Crystals with the Heusler structure: lattice parameter a and minimum optical phonon frequency

We calculated the lattice parameter a and minimum optical phonon frequency of 10 crystals with the Heusler structure. The method was PBE, and the program was VASP 6.6.1.

\begin{tabular}{lrr}
\hline
crystal & a (Å) & min. optical phonon at Γ (cm⁻¹) \\
\hline
InCdSn2 & 7.5473 & 53.0 \\
LaMgAg2 & 7.2648 & 59.8 \\
Zr2HfIn & 7.0839 & 101.8 \\
ScCd2Ru & 6.6946 & 102.9 \\
CuAg2Sn & 6.6172 & 80.1 \\
Ta2RuRe & 6.3758 & 149.4 \\
ZnAl2Pd & 6.2185 & 79.0 \\
TiZn2Ni & 6.0134 & 142.3 \\
Al2RhRu & 5.9954 & 208.0 \\
AlNi2W & 5.9038 & 145.6 \\
\hline
\end{tabular}

Of all crystals here, Al2RhRu has the highest minimum optical phonon frequency. Its value is 208.0 cm⁻¹. The lowest minimum optical phonon frequency belongs to InCdSn2, with 53.0 cm⁻¹. As a rule, the lattice parameter a is smaller where the minimum optical phonon frequency is higher. The rule does not always hold. Compare ScCd2Ru and ZnAl2Pd: minimum optical phonon frequency 102.9 cm⁻¹ and 79.0 cm⁻¹, lattice parameter a 6.6946 Å and 6.2185 Å. Here the crystal with the higher minimum optical phonon frequency has the larger lattice parameter a, against the trend.